**Calculated formation energy and mean nearest-neighbour distance for crystals that contain nitrogen**

This log entry collects the formation energy and mean nearest-neighbour distance of 16 crystals that contain nitrogen, calculated at the PBEsol level in VASP.

| crystal | formation energy (eV/atom) | mean nearest-neighbour distance (Å) |
|---|---|---|
| FePb2N2 (I4/mmm) | 0.5924 | 2.02 |
| AlCuBrN (R3m) | 0.0026 | 2.05 |
| Ga2In6As7N (Pm) | -0.1048 | 2.45 |
| GaFe3N (Pm-3m) | -0.2856 | 2.02 |
| Al3As3N8 (Pm) | -0.3387 | 1.81 |
| NbWCN (P4/mmm) | -0.3713 | 2.17 |
| Al3In5N8 (P3m1) | -0.4804 | 2.00 |
| InAlN2 (P-3m1) | -0.5144 | 2.01 |
| Al2B2PN3 (Amm2) | -0.5253 | 1.77 |
| Cr2Mo2CN3 (P-3m1) | -0.5476 | 2.07 |
| NbMoN2 (P4/mmm) | -0.7440 | 2.16 |
| TaNbCN (P321) | -0.7895 | 2.10 |
| Li4Ge3SnN4O4 (P1) | -1.2137 | 1.84 |
| TiV3N4 (Pm-3m) | -1.3845 | 2.05 |
| HfTi3AlN3 (P-6m2) | -1.6358 | 2.20 |
| ScTiN2 (P4mm) | -2.0001 | 2.12 |

Looking down the formation energy column, the values run from -2.0001 eV/atom for ScTiN2 to 0.5924 eV/atom for FePb2N2. Across these crystals, formation energy and mean nearest-neighbour distance do not follow each other in any evident way. Averaged over the 3 crystals that contain titanium, the formation energy is -1.6735 eV/atom. The remaining crystals average -0.4093 eV/atom.

Some of these crystals exist only on paper, and the calculations here do not show which of them can be made.